Data on lattice parameter a, minimum direct gap and effective hole mass for crystals of space group I4_1/a

Calculations with PBEsol in VASP give the lattice parameter a, minimum direct gap and effective hole mass of 12 crystals of space group I4_1/a, collected in the table.

```
crystal  a (Å)  minimum direct gap (eV)  hole mass (mₑ)
SrMoO4   5.390                    3.694           2.442
NaReO4   5.383                    3.499           3.108
ZrTiO4   4.949                    3.278           1.661
WPbO4    5.465                    3.193           1.395
MoPbO4   5.429                    2.678           1.313
SbAsO4   5.036                    2.252           1.013
BaWS4    6.388                    1.465           1.226
AuReO4   5.456                    0.836           1.514
SrMoS4   6.231                    0.760           1.135
LaNbSe4  6.649                    0.725           0.798
SrWSe4   6.518                    0.632           0.983
CaMoS4   6.110                    0.459           1.057
```

At the extremes of lattice parameter a lie LaNbSe4, with 6.649 Å, and ZrTiO4, with 4.949 Å. In most cases, the minimum direct gap is smaller where the lattice parameter a is larger. The trend does not hold for SrMoO4 and ZrTiO4. Although the lattice parameter a of SrMoO4 is larger (5.390 Å versus 4.949 Å), its minimum direct gap, 3.694 eV, is larger than that of ZrTiO4, 3.278 eV. Averaged over the 7 crystals that contain oxygen, the lattice parameter a is 5.301 Å. The remaining crystals average 6.379 Å. MoPbO4 (lattice parameter a 5.429 Å, minimum direct gap 2.678 eV) and AuReO4 (lattice parameter a 5.456 Å, minimum direct gap 0.836 eV) match in lattice parameter a but not in minimum direct gap.